### Calculated band gap and maximum atomic spin moment of crystals with the spinel structure that contain oxygen

Calculations with revTPSS in VASP give the band gap and maximum atomic spin moment of the 6 crystals with the spinel structure that contain oxygen collected in the table. Before these calculations, the structures were relaxed with PBEsol. The column for mean atomic mass is included for comparison. It is fixed by the formula rather than obtained from the calculations.

| crystal | mean atomic mass (u) | band gap (eV) | max. spin moment of an atom (μB) |
|---|---|---|---|
| MnCr2O4 | 31.85 | 1.284 | 4.273 |
| GeNi2O4 | 36.29 | 1.128 | 1.585 |
| Cr2CoO4 | 32.42 | 1.120 | 2.747 |
| Ni2CuO4 | 34.99 | 0.000 | 0.539 |
| ZnNi2O4 | 35.25 | 0.000 | 0.832 |
| Cr2CuO4 | 33.08 | 0.000 | 2.627 |

Looking down the column for maximum atomic spin moment, we find the largest value for MnCr2O4 (4.273 μB) and the smallest for Ni2CuO4 (0.539 μB). There is a tendency for maximum atomic spin moment and mean atomic mass to run in opposite directions: a larger maximum atomic spin moment generally comes with a lower mean atomic mass. An exception is GeNi2O4: its maximum atomic spin moment is larger than that of Ni2CuO4 (1.585 μB against 0.539 μB), yet its mean atomic mass is higher (36.29 u against 34.99 u).